Listed below are 13 crystals that contain sulfur together with their elastic constant C11, mean nearest-neighbour distance, elastic constant C13 and elastic constant C12. All values were calculated with PET-OMat-S using UPET 0.3.1.

```
crystal,C11 (GPa),mean nearest-neighbour distance (Å),C13 (GPa),C12 (GPa)
Ti2Ni3S2 (R-3m),182,2.31,102.0,87
Mg2Zn5CdS8 (R3m),99,2.38,37.4,45
Zn5HgSe2S4 (P3m1),96,2.39,35.6,45
ZnIn2S4 (P-42m),60,2.41,32.4,32
Mg3Zn2CdS6 (P3m1),89,2.42,37.3,45
NaGaS2 (I-42d),71,2.43,31.1,26
MgZn4Se4S (R3m),94,2.46,31.3,37
ScAgS2 (R3m),98,2.52,49.6,40
MgCd5SeS5 (P31m),76,2.54,36.2,43
Cd2HgSeS2 (P3m1),75,2.60,32.7,38
KLiMnS2 (I-4m2),70,2.65,12.8,11
Ca3SeS2 (P-6m2),94,2.88,26.6,33
Pb5SeS4 (R-3m),80,3.02,38.0,25
```

Of all crystals in the table, Ti2Ni3S2 has the smallest mean nearest-neighbour distance (2.31 Å) and Pb5SeS4 the largest (3.02 Å). A tendency can be seen for the mean nearest-neighbour distance to be smaller in crystals whose elastic constant C12 is higher. This does not hold for every pair. MgCd5SeS5 has a higher elastic constant C12 than ZnIn2S4 (43 GPa against 32 GPa), but a larger mean nearest-neighbour distance (2.54 Å against 2.41 Å). The tendency is also broken by Cd2HgSeS2 and NaGaS2. With 38 GPa, the elastic constant C12 of Cd2HgSeS2 is higher than the 26 GPa of NaGaS2, whereas its mean nearest-neighbour distance of 2.60 Å is larger than the 2.43 Å of NaGaS2.

It should be kept in mind that some of these crystals exist only on paper. Calculations of this kind do not establish whether they can be made.